### Comparison of point defects in crystals that contain selenium by density of states near the Fermi level and distance to the site's neighbours

The table below lists the density of states near the Fermi level and distance to the site's neighbours of 14 point defects in crystals that contain selenium. All values were calculated with r2SCAN+D3(BJ) in the unnamed plane-wave code.

```
crystal      crystal structure                      defect  DOS within 0.4 eV of the Fermi level (states/eV per atom)  mean distance to neighbours (Å)
VSe2                 CdI2 type   P-doped, cell of 27 atoms                                                        0.5                             2.35
AuSe                      C2/m   P-doped, cell of 24 atoms                                                        0.2                             2.36
Pt3SnSe6S2                P3m1   P-doped, cell of 48 atoms                                                        0.1                             2.39
ReWMo2Se8                 Imm2                     6.25% P                                                        0.2                             2.41
Pt5Te2Se8                 P3m1   P-doped, cell of 60 atoms                                                        0.3                             2.42
TiSe2                     R-3m  Nb-doped, cell of 36 atoms                                                        0.3                             2.58
V2Se                    P4/nmm  Br-doped, cell of 24 atoms                                                        0.8                             2.62
AgSe               zinc blende  Cd-doped, cell of 32 atoms                                                        0.8                             2.63
TaSe2                 P6_3/mmc  Cl-doped, cell of 36 atoms                                                        0.6                             2.65
Sn2TeSeS2                   Cm  As-doped, cell of 24 atoms                                                        0.2                             2.70
W2Mo2Te5Se3                 Pm                      10% Sb                                                        0.3                             2.74
PtSe2                CdI2 type   Y-doped, cell of 27 atoms                                                        0.2                             2.79
NbSeS                       Pm                      25% Bi                                                        0.4                             2.80
W2Te3Se                     Pm                    12.5% Nb                                                        0.3                             2.82
```

- Of all entries, W2Te3Se with 12.5% Nb has the largest distance to the site's neighbours (2.82 Å) and P-doped VSe2 has the smallest distance to the site's neighbours (2.35 Å).
- Within this table, the distance to the site's neighbours and the density of states near the Fermi level look unrelated.
- The distance to the site's neighbours barely separates P-doped VSe2 from P-doped AuSe, 2.35 Å against 2.36 Å, while the density of states near the Fermi level does: 0.5 states/eV per atom for P-doped VSe2 and 0.2 states/eV per atom for P-doped AuSe.